# Computed elastic constant C33, elastic constant C44 and shear modulus for crystals that contain cadmium

For 8 crystals that contain cadmium, we calculated the elastic constant C33, elastic constant C44 and shear modulus. The calculations used PET-MAD-S 1.6 and were carried out in UPET. Unlike the other columns, the mean atomic mass is not a calculated value. It is read off the formula.

| crystal | structure | C33 (GPa) | C44 (GPa) | mean atomic mass (u) | shear modulus (GPa) |
|---|---|---|---|---|---|
| CdHg2Te3 | P3m1 | 59.19 | 7.15 | 149.4 | 8.6 |
| CdSe | P3_221 | 82.75 | 19.45 | 95.7 | 19.1 |
| CaCd3Ge | P4/nmm | 89.52 | 12.34 | 90.0 | 15.4 |
| CdS | wurtzite | 90.25 | 12.45 | 72.2 | 14.9 |
| ZnCdTeSe | P3m1 | 90.46 | 13.31 | 96.1 | 18.2 |
| Al3Cd | P-6m2 | 98.34 | 15.62 | 48.3 | 20.6 |
| CaCd3Si | P4/nmm | 101.14 | 15.28 | 81.1 | 18.6 |
| BeCdTeSe | P3m1 | 118.97 | 20.21 | 82.0 | 24.5 |

The elastic constant C44 spans a range from 7.15 GPa for CdHg2Te3 to 20.21 GPa for BeCdTeSe. Crystals with a higher elastic constant C44 tend to have a higher shear modulus as well.

CdSe and Al3Cd break the pattern. The elastic constant C44 of CdSe, 19.45 GPa, is higher than the 15.62 GPa of Al3Cd. Even so, its shear modulus is lower: 19.1 GPa against 20.6 GPa. Among the crystals, 3 contain selenium. Their mean elastic constant C44 is 17.66 GPa, compared with 12.57 GPa for the others.